Calculated formation energy, lattice parameter a and minimum direct gap for 13 crystals of space group P2_1/c are given in the table. The calculations used PBEsol as implemented in CP2K 2026.2.

| crystal | formation energy (eV/atom) | a (Å) | minimum direct gap (eV) |
|---|---|---|---|
| Ca2GeO4 | -2.55 | 5.8819 | 3.8 |
| CaBiO3 | -1.88 | 5.8125 | 1.0 |
| WO3 | -2.29 | 5.3292 | 1.4 |
| HfGeO4 | -2.60 | 5.5340 | 2.3 |
| CaMgTe4 | -0.78 | 7.3164 | 1.3 |
| ZrHfO4 | -3.56 | 5.8085 | 3.6 |
| KSb | -0.41 | 7.1877 | 0.6 |
| BaMgTe4 | -0.75 | 7.9397 | 1.2 |
| TiGeO4 | -2.35 | 5.4201 | 1.4 |
| YTaO4 | -3.32 | 5.8006 | 2.8 |
| SrBiO3 | -1.87 | 6.0049 | 0.9 |
| ScTaO4 | -3.31 | 5.6789 | 2.7 |
| CsSb | -0.45 | 7.6943 | 0.5 |

There is a general tendency for the minimum direct gap to be smaller in crystals whose formation energy is higher, with some departures. This does not hold for Ca2GeO4 and YTaO4. Although the formation energy of Ca2GeO4 is higher (-2.55 eV/atom compared with -3.32 eV/atom), its minimum direct gap is larger (3.8 eV compared with 2.8 eV).

Of the crystals listed, Ca2GeO4 has the largest minimum direct gap, at 3.8 eV, while CsSb has the smallest, at 0.5 eV. With formation energies of -2.55 eV/atom and -2.60 eV/atom, Ca2GeO4 and HfGeO4 hardly differ in this respect, whereas their minimum direct gaps of 3.8 eV and 2.3 eV do. For the 9 crystals that contain oxygen, the minimum direct gap averages 2.2 eV. The remaining crystals average 0.9 eV.